Calculated minimum direct gap and electron affinity of films with (10-10) faces

For 10 films with (10-10) faces, the minimum direct gap and electron affinity were calculated with HSE06 using VASP and are given below. The crystal structures were relaxed beforehand with PBE.

```
crystal         crystal structure                    film  minimum direct gap (eV)  electron affinity (eV)
SiC(10-10)                 P6_3mc         5.4 Å, H-capped                    4.217                   1.533
LiCl(10-10)              wurtzite                   6.8 Å                    7.097                   1.472
HgS(10-10)               wurtzite                  14.7 Å                    1.031                   5.103
LaCuO2(10-10)                R-3m                   6.7 Å                    1.313                   3.798
ScAl2N3(10-10)              P-3m1                   9.1 Å                    2.369                   2.559
AgHF2(10-10)                 R-3m                   8.9 Å                    2.725                   4.936
AlN(10-10)               wurtzite                  10.8 Å                    3.901                   2.654
Mg2TeS(10-10)                   –   7 Å, S at the surface                    2.203                   3.700
MgTe(10-10)                     –  7 Å, Te at the surface                    2.595                   3.926
CdSe(10-10)                     –  8 Å, Se at the surface                    2.192                   4.083
```

At the extremes of electron affinity lie HgS(10-10), with 5.103 eV, and LiCl(10-10), with 1.472 eV. Crystals with a larger electron affinity tend to have a smaller minimum direct gap. The trend does not hold for AgHF2(10-10) and LaCuO2(10-10). Although the electron affinity of AgHF2(10-10) is larger (4.936 eV versus 3.798 eV), its minimum direct gap, 2.725 eV, is larger than that of LaCuO2(10-10), 1.313 eV.